Calculated band gaps of crystals with the zinc-blende structure

The table below lists the band gaps of 13 crystals with the zinc-blende structure, calculated with PW91 in PySCF. All structures used here were relaxed beforehand with PBE. The mean atomic mass listed in the table follows from the composition and requires no calculation.

| crystal | band gap (eV) | mean atomic mass (u) |
|---|---|---|
| BN | 4.590 | 12.4 |
| BAs | 1.252 | 42.9 |
| InAs | 0.000 | 94.9 |
| SnC | 1.304 | 65.4 |
| GeSb | 0.000 | 97.2 |
| CdTe | 0.615 | 120.0 |
| BP | 1.407 | 20.9 |
| AlSb | 1.241 | 74.4 |
| NbN | 0.000 | 53.5 |
| GaAs | 0.000 | 72.3 |
| AlN | 3.373 | 20.5 |
| GeC | 1.803 | 42.3 |
| PtSi | 0.000 | 111.6 |

The data indicate an inverse tendency: where the mean atomic mass is higher, the band gap is mostly smaller. An exception is CdTe: its mean atomic mass (120.0 u) is higher than that of InAs (94.9 u), yet its band gap (0.615 eV) is larger than that of InAs (0.000 eV). Although BP and AlN have nearly the same mean atomic mass (20.9 u and 20.5 u), their band gap differs markedly (1.407 eV and 3.373 eV).